### Calculated Fermi velocity, density of states near the Fermi level and formation energy of crystals of space group P2/m that contain platinum

The following 17 crystals of space group P2/m that contain platinum are listed with their Fermi velocity, density of states near the Fermi level and formation energy, as calculated with PBEsol in the program VASP.

| crystal | mean Fermi velocity (×10⁵ m/s) | DOS within 0.2 eV of the Fermi level (states/eV per atom) | formation energy (eV/atom) |
|---|---|---|---|
| Co2PtRh | 2.4 | 1.41 | 0.19 |
| CrNiPdPt | 2.7 | 1.34 | 0.05 |
| CoNiPdPt | 2.7 | 1.33 | 0.03 |
| Ni2PdPt | 2.6 | 1.55 | 0.00 |
| Cu2AgPt | 7.3 | 0.34 | 0.00 |
| CoCuPt2 | 2.9 | 1.20 | -0.02 |
| AgAuPt2 | 6.2 | 0.49 | -0.03 |
| CoNiPt2 | 3.0 | 1.25 | -0.03 |
| FeCo2Pt | 3.0 | 0.92 | -0.03 |
| FeNiPdPt | 3.0 | 0.99 | -0.05 |
| Fe2NiPt | 3.2 | 0.86 | -0.05 |
| FeCoNiPt | 3.3 | 0.88 | -0.06 |
| MnNiPdPt | 3.8 | 0.77 | -0.10 |
| FeNiPt2 | 3.4 | 0.95 | -0.10 |
| CdAuPdPt | 5.8 | 0.49 | -0.19 |
| AlCu2Pt | 6.6 | 0.33 | -0.42 |
| Al2CuPt | 7.4 | 0.32 | -0.49 |

There is a tendency for the density of states near the Fermi level to be lower where the Fermi velocity is higher. The trend does not hold everywhere. Compared with Fe2NiPt, FeNiPt2 has a higher Fermi velocity (3.4 ×10⁵ m/s against 3.2 ×10⁵ m/s), but its density of states near the Fermi level is higher (0.95 states/eV per atom against 0.86 states/eV per atom).

Of the crystals in the table, Ni2PdPt has the highest density of states near the Fermi level at 1.55 states/eV per atom, and Al2CuPt has the lowest, at 0.32 states/eV per atom. Grouping the table shows a mean density of states near the Fermi level of 0.55 states/eV per atom among the 4 crystals that contain copper and of 1.02 states/eV per atom among the remainder.

Some of the crystals considered here exist only on paper, and calculations like these do not show whether all of them can be made.